Calculated band gaps of crystals that contain fluorine

The band gaps of 13 crystals that contain fluorine were computed with WC in FLEUR MaX-R8.1. The table collects the results. Structural relaxation had been done with r2SCAN before these calculations. The mean atomic mass follows directly from the formula and was not calculated.

| crystal | structure | band gap (eV) | mean atomic mass (u) |
|---|---|---|---|
| ScH2F | P4/mmm | 2.1 | 16.49 |
| NaCaF3 | cubic perovskite | 5.2 | 24.01 |
| K3SF | Pm-3m | 2.4 | 33.67 |
| InH2F | P4/mmm | 0.0 | 33.96 |
| RbCaF3 | cubic perovskite | 6.5 | 36.51 |
| CuF | zinc blende | 0.0 | 41.27 |
| CuF | I4/mmm | 0.0 | 41.27 |
| BaCaF4 | P4/mmm | 6.3 | 42.23 |
| CsKF2 | P4/mmm | 5.1 | 52.50 |
| SrAgSF | P4/nmm | 1.1 | 61.64 |
| BaGaGeF | P4/nmm | 0.0 | 74.67 |
| CsF | rock salt | 5.4 | 75.95 |
| Cs3TeF | Pm-3m | 2.1 | 109.07 |

The 3 crystals that contain calcium have a mean band gap of 6.0 eV. The others have a mean of 1.8 eV. In this set, the mean atomic mass does not follow the band gap in any clear way.